Computed volume per atom and density for crystals of two elements

Below are 7 crystals of two elements with their volume per atom and density. We computed them with PBEsol, using VASP.

| crystal | structure | volume per atom (Å³) | density (g/cm³) |
|---|---|---|---|
| Mg2B | antifluorite | 15.9 | 2.1 |
| ZrSn2 | Fddd | 22.2 | 8.2 |
| InSb3 | R-3m | 28.6 | 7.0 |
| SrO | Cmcm | 19.9 | 4.3 |
| C3N4 | P-43m | 5.8 | 3.8 |
| Al3Ni | Pnma | 14.4 | 4.0 |
| Zr2Al3 | Fdd2 | 18.3 | 4.8 |

ZrSn2 has the highest density, at 8.2 g/cm³. Mg2B has the lowest density, at 2.1 g/cm³. A higher density tends to go with a larger volume per atom. Not all crystals follow this. ZrSn2 has a higher density than InSb3, 8.2 g/cm³ against 7.0 g/cm³. Its volume per atom, 22.2 Å³, is still smaller than the 28.6 Å³ of InSb3. Divide the mean atomic mass in u by the volume per atom in Å³. Multiplying by 1.6605 gives the density in g/cm³.